Here are 8 zirconium interstitials with their density of states near the Fermi level, defect formation energy and maximum shift of a host atom. None of these numbers were measured. They come from PBEsol calculations run in VASP.

| crystal | crystal structure | defect | DOS within 0.4 eV of the Fermi level (states/eV per atom) | defect formation energy (eV) | max. shift of a host atom (Å) |
|---|---|---|---|---|---|
| ZrCuSi2 | P4/nmm | Zr interstitial, cell of 33 atoms | 0.282 | 2.164 | 2.069 |
| ZrP2 | Pnma | Zr interstitial, cell of 25 atoms | 0.354 | 8.105 | 0.541 |
| ZrWN2 | P-6m2 | Zr interstitial, cell of 33 atoms | 0.400 | 4.702 | 0.327 |
| ZrTiSi4 | Amm2 | Zr interstitial, cell of 31 atoms | 0.416 | 5.212 | 3.942 |
| ZrTiSeC | R3m | Zr interstitial, cell of 29 atoms | 0.447 | 6.170 | 0.761 |
| ZrSi | Cmcm | Zr interstitial, cell of 25 atoms | 0.447 | 9.214 | 2.122 |
| Zr3Hf2Pb | P-6m2 | Zr interstitial, cell of 25 atoms | 0.921 | 3.895 | 1.751 |
| Zr | fcc | Zr interstitial, cell of 28 atoms | 1.293 | 4.154 | 0.336 |

The maximum shift of a host atom ranges from 0.327 Å for the Zr interstitial in ZrWN2 up to 3.942 Å for the Zr interstitial in ZrTiSi4. Knowing the defect formation energy of a crystal in this table tells you little about its maximum shift of a host atom.

Each defect is neutral. Its energy is given for atoms exchanged with the pure elements.